Calculated with WC in GPAW: minimum direct gaps for 12 crystals that contain barium. The input structures are PBE relaxed structures. The mean atomic mass column comes from the formula, not from the calculations.

| crystal | structure | minimum direct gap (eV) | mean atomic mass (u) |
|---|---|---|---|
| Ba2TiPbO6 | P4/mmm | 0.957 | 62.6 |
| Ba2TiPbO6 | P4mm | 1.274 | 62.6 |
| BaCdSn2O6 | R3 | 1.365 | 58.3 |
| Ba2Ti2SO5 | Pmm2 | 1.731 | 48.2 |
| BaTi2PbO6 | Fm-3m | 1.819 | 53.6 |
| Ba3HfTi2O9 | P4mm | 2.015 | 55.3 |
| Ba2TiSnO6 | Pmm2 | 2.205 | 53.7 |
| Ba2ZrTiO6 | Pmm2 | 2.271 | 51.0 |
| BaHfAl2O6 | P4/mmm | 2.435 | 46.6 |
| BaTiO3 | Amm2 | 2.873 | 46.6 |
| BaSrZr2O6 | Pmm2 | 3.444 | 50.3 |
| BaNa2MgPNO8 | P3 | 4.553 | 27.2 |

BaNa2MgPNO8 has the largest minimum direct gap at 4.553 eV. Ba2TiPbO6 (P4/mmm) has the smallest minimum direct gap at 0.957 eV. On the whole, mean atomic mass runs against minimum direct gap: the larger the minimum direct gap, the lower the mean atomic mass, with exceptions. Compare Ba2TiSnO6 and Ba2Ti2SO5. Ba2TiSnO6 has a larger minimum direct gap (2.205 eV vs 1.731 eV), but its mean atomic mass is higher: 53.7 u vs 48.2 u.